Calculated defect formation energy and density of states near the Fermi level for yttrium vacancies

This entry recorded the defect formation energy and density of states near the Fermi level of 8 yttrium vacancies. All values were calculated at the r2SCAN level with GPAW.

| crystal | crystal structure | defect | defect formation energy (eV) | DOS within 0.4 eV of the Fermi level (states/eV per atom) |
|---|---|---|---|---|
| YC2 | I4/mmm | Y vacancy, cell of 23 atoms | 3.66 | 0.207 |
| YCI | – | Y vacancy, sheet, cell of 23 atoms | 4.17 | 0.205 |
| YAg | CsCl type | Y vacancy, cell of 31 atoms | 1.44 | 0.701 |
| YGa2 | P6/mmm | Y vacancy, cell of 23 atoms | 1.87 | 0.414 |
| YB2 | P6/mmm | Y vacancy, cell of 23 atoms | 4.76 | 0.251 |
| YNi2B2C | I4/mmm | Y vacancy, cell of 29 atoms | 4.69 | 0.318 |
| YB4 | P4/mbm | Y vacancy, cell of 39 atoms | 4.71 | 0.129 |
| YAl2 | cubic Laves | Y vacancy, cell of 23 atoms | 0.42 | 0.423 |

The table showed a tendency for crystals of higher density of states near the Fermi level to have a lower defect formation energy. The tendency did not hold for the Y vacancy in YB2 and the Y vacancy in YCI. With a higher density of states near the Fermi level (0.251 states/eV per atom against 0.205 states/eV per atom), the Y vacancy in YB2 nevertheless had the higher defect formation energy of the two (4.76 eV against 4.17 eV). Divided into the 3 crystals that contain boron and the remaining ones, the table gave mean values of density of states near the Fermi level of 0.233 states/eV per atom and 0.390 states/eV per atom. All defects were neutral. Their energies referred to atoms exchanged with the pure elements.